## Table of formation energy, volume per atom, density and maximum zone-centre phonon frequency without LO shift for crystals that contain phosphorus

The formation energy, volume per atom, density and maximum zone-centre phonon frequency without LO shift shown here were obtained from r2SCAN calculations in the unnamed code for 17 crystals that contain phosphorus.

```
crystal            formation energy (eV/atom)  volume per atom (Å³)  density (g/cm³)  max. phonon at Γ, no LO shift (cm⁻¹)
Li3PO4 (Pnma)                           -2.59                   9.8            2.464                               1149.78
Mg2PN3 (Cmc2_1)                         -1.12                  10.8            3.122                               1002.95
P2SeO2 (I4/mmm)                         -0.14                  12.7            4.537                                477.38
NbP (WC type)                           -1.10                  16.0            6.421                                366.16
AlInBP3 (Cm)                            -0.33                  18.7            3.640                                677.68
Al2Ga2InP5 (Imm2)                       -0.57                  21.4            3.594                                454.60
AlGa3As2P2 (R3m)                        -0.53                  21.5            4.319                                440.92
Ge3P4 (P31c)                             0.15                  22.0            3.678                                402.45
CaCdGeP2 (P6_3mc)                       -0.52                  23.3            4.087                                310.59
AlGaIn2AsP3 (Cm)                        -0.48                  23.5            4.356                                423.17
GePbP2 (I-42d)                           0.07                  24.0            5.924                                376.05
AlInAsP (Pmm2)                          -0.52                  24.2            4.252                                399.33
GaIn3P4 (Pmm2)                          -0.40                  24.3            4.598                                353.25
GaIn4As2P3 (Imm2)                       -0.38                  25.6            4.996                                334.34
Al5Sb3P2 (R3m)                          -0.37                  25.7            3.635                                439.71
SrCdSn2P4 (I-4)                         -0.32                  28.0            4.154                                349.97
In6SbAs2P3 (P31m)                       -0.33                  28.1            5.189                                309.78
```

Crystals with a larger volume per atom tended to have a lower maximum zone-centre phonon frequency without LO shift. Al5Sb3P2 and CaCdGeP2 went against this. With 25.7 Å³, Al5Sb3P2 had a larger volume per atom than CaCdGeP2, which had 23.3 Å³. Even so, the maximum zone-centre phonon frequency without LO shift of Al5Sb3P2, 439.71 cm⁻¹, was higher than that of CaCdGeP2, 310.59 cm⁻¹. AlGaIn2AsP3 and NbP likewise went against the tendency. In our results AlGaIn2AsP3 showed the larger volume per atom (23.5 Å³ versus 16.0 Å³) together with a higher maximum zone-centre phonon frequency without LO shift (423.17 cm⁻¹ versus 366.16 cm⁻¹). Of all the crystals in the table, Li3PO4 had the highest maximum zone-centre phonon frequency without LO shift (1149.78 cm⁻¹), and In6SbAs2P3 had the lowest maximum zone-centre phonon frequency without LO shift (309.78 cm⁻¹).